### Table of minimum direct gap and effective hole mass: crystals that contain tellurium

We calculated the minimum direct gap and effective hole mass of 10 crystals that contain tellurium with PBEsol, using SIESTA. The results are collected in the table. Mind that the mean atomic mass is not calculated here. It is fixed by the chemical formula.

| crystal | structure | minimum direct gap (eV) | mean atomic mass (u) | hole mass (mₑ) |
|---|---|---|---|---|
| BaAgTeF | P4/nmm | 1.71 | 97.95 | 0.451 |
| GaInHgTe4 | I-4 | 0.73 | 127.93 | 0.146 |
| Na2Cu2TeSe | P4mm | 0.32 | 63.27 | 0.175 |
| SrAgTeF | P4/nmm | 1.46 | 85.52 | 0.425 |
| Ge3Te2S | Cm | 0.45 | 84.19 | 0.059 |
| TaAu3Te2Se2 | Cmm2 | 1.31 | 148.13 | 0.333 |
| Pb5Te4S | I4/mmm | 0.38 | 157.85 | 0.113 |
| Be4CdTe4S | Imm2 | 2.61 | 69.09 | 0.287 |
| Mg2ZnCd2Te5 | R3m | 1.22 | 97.68 | 0.273 |
| Zn5Te4Se | I-4 | 1.25 | 91.63 | 0.197 |

Of the crystals in the table, BaAgTeF has the largest effective hole mass (0.451 mₑ) and Ge3Te2S the smallest (0.059 mₑ). There is a tendency for the minimum direct gap to be larger when the effective hole mass is larger. Compare Na2Cu2TeSe with Ge3Te2S. The effective hole mass of Na2Cu2TeSe is larger (0.175 mₑ against 0.059 mₑ), while its minimum direct gap is smaller (0.32 eV against 0.45 eV), contrary to the tendency.